Crystals of space group P6_3/mmc: volume per atom, basal-plane Drude plasma energy and basal-plane product of resistivity and mean free path

Calculated here with r2SCAN in the unnamed code: volume per atom, basal-plane Drude plasma energy and basal-plane product of resistivity and mean free path of 6 crystals of space group P6_3/mmc, one row per crystal.

```
crystal  volume per atom (Å³)  basal-plane Drude plasma energy (eV)  basal-plane product of resistivity and mean free path (×10⁻¹⁶ Ω m²)
Pd                       14.9                                 6.346                                                                  4.2
Pt                       15.3                                 7.944                                                                  3.7
Ga2Re                    16.0                                 3.867                                                                 17.0
Ag                       17.3                                 9.105                                                                  8.6
LaZnSi                   22.5                                 3.700                                                                 15.8
BaZnSi                   26.9                                 2.370                                                                 45.5
```

Of all entries, BaZnSi comes out with the largest volume per atom (26.9 Å³) and Pd with the smallest volume per atom (14.9 Å³). Sorting by volume per atom roughly sorts by basal-plane product of resistivity and mean free path as well, with a larger volume per atom usually meaning a larger basal-plane product of resistivity and mean free path. An exception is Pt against Pd. Its volume per atom is larger (15.3 Å³ against 14.9 Å³), yet its basal-plane product of resistivity and mean free path is smaller (3.7 ×10⁻¹⁶ Ω m² against 4.2 ×10⁻¹⁶ Ω m²).